The table below lists minimum direct gap and in-plane Young's modulus for 17 single layers, calculated with PBE in VASP 6.6.1.

```
crystal      minimum direct gap (eV)  in-plane Young's modulus (N/m)
TiO2                             2.9                           152.9
Mo2TeSe3                         1.3                            96.2
SnBiSbS4                         1.0                            86.1
Sc2GeTe2Se2                      0.8                            84.6
ScSnSbSe4                        0.9                            83.2
SnBiSbSe4                        0.9                            81.0
Y2S3                             2.9                            77.8
ZnSnS2                           1.9                            56.9
GeSe2                            0.8                            49.6
As2Te3                           0.7                            35.1
As                               0.9                            31.4
GeSnTeSe                         1.0                            26.7
HgSnS2                           0.5                            26.2
FeCl3                            0.7                            22.2
ScCl3                            3.9                            19.2
HgSnTeSe                         1.3                            10.0
BiI3                             2.7                             9.2
```

The values of the minimum direct gap and of the in-plane Young's modulus appear unrelated in this table. Among these crystals the in-plane Young's modulus is highest for TiO2 (152.9 N/m) and lowest for BiI3 (9.2 N/m).